# Table of energy above the bulk, layer spacing and density of states near the Fermi level for sheets that contain tellurium

For this part of the report, 6 sheets that contain tellurium were calculated with rev-vdW-DF2 in CP2K 2026.2, and their energy above the bulk, layer spacing and density of states near the Fermi level are given in the table.

```
crystal       form  energy above the bulk (J/m²)  layer spacing (Å)  DOS within 0.2 eV of the Fermi level (states/eV per atom)
ReTeS     4 layers                          0.55             6.6755                                                      0.840
NbWTe2S2  2 layers                          0.50             6.4564                                                      0.749
PtTe      2 layers                          0.61             6.8471                                                      0.498
SnTeS     4 layers                          0.40             6.0398                                                      0.407
W2Te3S    2 layers                          0.34             7.1983                                                      0.202
HfTeS     4 layers                          0.38             6.3236                                                      0.134
```

The density of states near the Fermi level ranged from 0.134 states/eV per atom for HfTeS to 0.840 states/eV per atom for ReTeS. I found that a higher density of states near the Fermi level usually went together with a higher energy above the bulk. ReTeS and PtTe went against this. With 0.840 states/eV per atom, ReTeS had a higher density of states near the Fermi level than PtTe, which had 0.498 states/eV per atom. Even so, the energy above the bulk of ReTeS, 0.55 J/m², was lower than that of PtTe, 0.61 J/m².